## Computed density of states near the Fermi level, work function and mean nearest-neighbour distance for films with (11-20) faces that contain nitrogen

We ran r2SCAN calculations in the unnamed plane-wave code for 11 films with (11-20) faces that contain nitrogen. The table shows the resulting density of states near the Fermi level, work function and mean nearest-neighbour distance.

```
crystal	crystal structure	film	DOS within 0.2 eV of the Fermi level (states/eV per atom)	work function (eV)	mean nearest-neighbour distance (Å)
ScCu2N2Cl(11-20)	P-6m2	4.8 Å	0.75	4.7	1.9772
ZrNbN2(11-20)	P-6m2	4.6 Å	0.71	3.8	2.0404
TaN(11-20)	WC type	5.9 Å	0.54	4.5	2.1067
Re3N(11-20)	P-6m2	5.6 Å	0.54	4.6	2.1348
HfVN2(11-20)	P-6m2	8.8 Å	0.47	3.9	2.0420
ZrTiVN3(11-20)	P3m1	6.1 Å	0.45	3.0	1.9865
TiNbCN(11-20)	R3m	7.7 Å	0.39	3.4	2.0640
YNbN2(11-20)	P6_3/mmc	7.9 Å	0.39	3.1	2.1507
ZrHfTiN3(11-20)	P3m1	9.4 Å	0.38	2.9	2.1192
Nb2CN(11-20)	R-3m	7.9 Å	0.36	3.6	2.1023
HfTiCN(11-20)	R3m	7.8 Å	0.27	3.2	2.0936
```

- Crystals with a higher density of states near the Fermi level mostly have a larger work function as well.
- Not all crystals follow this. ZrTiVN3(11-20) has a higher density of states near the Fermi level than Nb2CN(11-20), 0.45 states/eV per atom against 0.36 states/eV per atom. Its work function, 3.0 eV, is still smaller than the 3.6 eV of Nb2CN(11-20).
- A further case is ZrHfTiN3(11-20) against HfTiCN(11-20). With 0.38 states/eV per atom, ZrHfTiN3(11-20)'s density of states near the Fermi level is higher than the 0.27 states/eV per atom of HfTiCN(11-20). Even so, ZrHfTiN3(11-20)'s work function of 2.9 eV is smaller than the 3.2 eV of HfTiCN(11-20).
- Across the table, the density of states near the Fermi level ranges from 0.27 states/eV per atom for HfTiCN(11-20) to 0.75 states/eV per atom for ScCu2N2Cl(11-20).
- The mean density of states near the Fermi level is 0.34 states/eV per atom for the 3 crystals that contain carbon and 0.53 states/eV per atom for the rest.